The 18 vanadium-doped crystals in the table below are compared by their substitution energy, change in volume per atom and density of states near the Fermi level. Every entry is a calculated value, obtained with PBEsol as implemented in the unnamed plane-wave code.

```
crystal       crystal structure                                                               defect  substitution energy (eV)  change in volume (%)  DOS within 0.4 eV of the Fermi level (states/eV per atom)
TiTa4Mo5                 P4/mmm                                            V-doped, cell of 40 atoms                    -0.022                  -0.4                                                      0.879
Ti5Si3                 P6_3/mcm                                            V-doped, cell of 48 atoms                     0.086                  -0.6                                                      0.692
TiAl                       C2/m                                            V-doped, cell of 36 atoms                     0.612                  -0.7                                                      0.682
TiCr2               cubic Laves                                            V-doped, cell of 24 atoms                     0.375                  -0.8                                                      0.652
Hf2Au                    I4/mmm  V-doped, −0.75% biaxial strain in the (001) plane, cell of 27 atoms                     1.288                  -1.0                                                      0.567
Ti3Al8W                    Amm2                                            V-doped, cell of 36 atoms                     0.797                  -0.7                                                      0.536
TaMoN2                      P-6                                            V-doped, cell of 36 atoms                    -1.800                  -0.8                                                      0.487
Ti2WMoSi4                  Pmm2                                            V-doped, cell of 32 atoms                     0.523                  -0.6                                                      0.467
Zr2HfTi2NbN6               Amm2                                            V-doped, cell of 24 atoms                     1.690                  -2.6                                                      0.437
TiReSi                    P-62m                                            V-doped, cell of 27 atoms                     0.532                  -0.1                                                      0.423
Ta2Nb2C3                    R3m                                            V-doped, cell of 28 atoms                     0.365                  -1.0                                                      0.384
Ti3W3C5                      Cm                                            V-doped, cell of 33 atoms                     1.153                  -0.6                                                      0.375
TiNb2N3                    Cmcm                                            V-doped, cell of 24 atoms                     1.329                  -0.7                                                      0.354
TaNbC2                     R-3m                                            V-doped, cell of 28 atoms                     0.567                  -1.1                                                      0.351
TiTaC2                     Pmmn                                            V-doped, cell of 32 atoms                     1.170                  -0.6                                                      0.310
WB2                    P6_3/mmc                                            V-doped, cell of 48 atoms                    -1.247                  -0.6                                                      0.268
TaWSi4                     Cmmm                                            V-doped, cell of 36 atoms                    -0.047                  -1.0                                                      0.261
TiB2                     P6/mmm                                            V-doped, cell of 24 atoms                     1.011                  -1.1                                                      0.183
```

In this table, the change in volume per atom and the substitution energy show no clear relation to each other.

All defects are taken to be neutral. Their energies are given for atoms exchanged with the pure elements.